For 16 crystals that contain tantalum, densities of states near the Fermi level were computed using PBE in CP2K 2026.2, and the results are collected below. Relaxation of the structures was done separately, with r2SCAN, before the runs listed here. Mean atomic masses come from the formulas, not from the calculations.

| crystal | structure | DOS within 0.2 eV of the Fermi level (states/eV per atom) | mean atomic mass (u) |
|---|---|---|---|
| TaPt2Mo5 | P-4m2 | 1.074 | 131 |
| TiTaNb2Ru4 | Amm2 | 0.952 | 102 |
| HfTaZnPt | P4mm | 0.882 | 155 |
| ZrTiTa2Si2 | Amm2 | 0.864 | 93 |
| Ta5W3 | P2/m | 0.775 | 182 |
| Zr3TaGe2C2 | Cmm2 | 0.527 | 78 |
| ZrTaGe2 | P4/mmm | 0.518 | 104 |
| TaNb3Mo2C3 | P3m1 | 0.405 | 76 |
| ZrTa2N3 | I4/mmm | 0.366 | 83 |
| TiTa2NbC4 | I-4m2 | 0.319 | 69 |
| ZrTa2Si6 | C222 | 0.221 | 69 |
| TaNbB2 | P-6m2 | 0.142 | 74 |
| Ba2TaSbO6 | P4/mmm | 0.112 | 67 |
| TaNb4N5 | Cm | 0.100 | 62 |
| Ba2TaBiO6 | P4/mmm | 0.089 | 76 |
| Ba2TaAsO6 | P4/mmm | 0.050 | 63 |

- The density of states near the Fermi level ranges from 0.050 states/eV per atom for Ba2TaAsO6 to 1.074 states/eV per atom for TaPt2Mo5.
- Sorting by mean atomic mass puts the crystals roughly, but not strictly, in order of rising density of states near the Fermi level.
- Not every pair fits. Ta5W3 has 182 u for the mean atomic mass and TiTaNb2Ru4 has 102 u, but the density of states near the Fermi level of Ta5W3 (0.775 states/eV per atom) is lower than that of TiTaNb2Ru4 (0.952 states/eV per atom).
- Ba2TaBiO6 is a further exception: its mean atomic mass of 76 u is higher than the 69 u of TiTa2NbC4, yet its density of states near the Fermi level, 0.089 states/eV per atom, is lower than that of TiTa2NbC4 (0.319 states/eV per atom).
- Splitting the table, the 3 crystals that contain barium give a mean density of states near the Fermi level of 0.084 states/eV per atom, and the remaining ones 0.550 states/eV per atom.
- Series with one element replaced by the next heavier one in its group: Ba2TaAsO6 0.050 states/eV per atom, Ba2TaSbO6 0.112 states/eV per atom, Ba2TaBiO6 0.089 states/eV per atom. The density of states near the Fermi level rises at some steps and falls at others.
- With mean atomic masses of 102 u and 104 u, TiTaNb2Ru4 and ZrTaGe2 are close, but their densities of states near the Fermi level of 0.952 states/eV per atom and 0.518 states/eV per atom are not.